Calculated volume per atom and density for 6 crystals of space group P-3m1 are tabulated here. Method: revPBE+D4, program: VASP. The atomic mass column is taken from the formula and was not calculated.

```
crystal    mean atomic mass (u)  volume per atom (Å³)  density (g/cm³)
Ge2Sb2Te5                   114                 28.59              6.6
Mg3Sb2                       63                 25.45              4.1
MoS2                         53                 16.34              5.4
Li2FeS2                      27                 14.65              3.0
Co                           59                 10.51              9.3
MnO2                         29                 10.43              4.6
```

Crystals with a higher mean atomic mass mostly have a larger volume per atom. Co and MoS2 run against this: Co has the higher mean atomic mass (59 u against 53 u), yet its volume per atom is smaller, 10.51 Å³ against 16.34 Å³. Ge2Sb2Te5 has the largest volume per atom (28.59 Å³), MnO2 the smallest (10.43 Å³).